# Calculated density and mean nearest-neighbour distance of crystals of three elements

The table below lists the density and mean nearest-neighbour distance of 12 crystals of three elements, as calculated with optB88-vdW in CP2K. No calculation was needed for the mean atomic mass, which was derived from the formula of each crystal.

```
crystal	structure	density (g/cm³)	mean nearest-neighbour distance (Å)	mean atomic mass (u)
GePb4C5	R3m	9.059	2.20	96.15
HgSnS2	P-6m2	5.062	2.61	95.86
AlGa4P5	R3m	3.636	2.39	46.07
VMo3Se8	Pmm2	6.295	2.54	80.88
Al2RhRu	Heusler	7.901	2.60	64.49
Ga2BiSb	P-4m2	6.064	2.74	117.55
TaMoS4	P-3m1	5.924	2.45	67.52
B3Sb2P	Cmc2_1	5.284	2.08	51.15
PtTeS	R3m	8.684	2.63	118.25
HfTaC2	R-3m	13.631	2.26	95.87
Si2GeC	Pmm2	3.659	2.11	35.20
Bi2TeO2	R3m	8.484	2.63	115.51
```

The mean nearest-neighbour distance ranged from 2.08 Å for B3Sb2P to 2.74 Å for Ga2BiSb. On the whole, where the mean nearest-neighbour distance was larger, the mean atomic mass was higher too. Compared with GePb4C5, Al2RhRu had a larger mean nearest-neighbour distance, 2.60 Å against 2.20 Å, and yet a lower mean atomic mass, 64.49 u against 96.15 u, contrary to the tendency.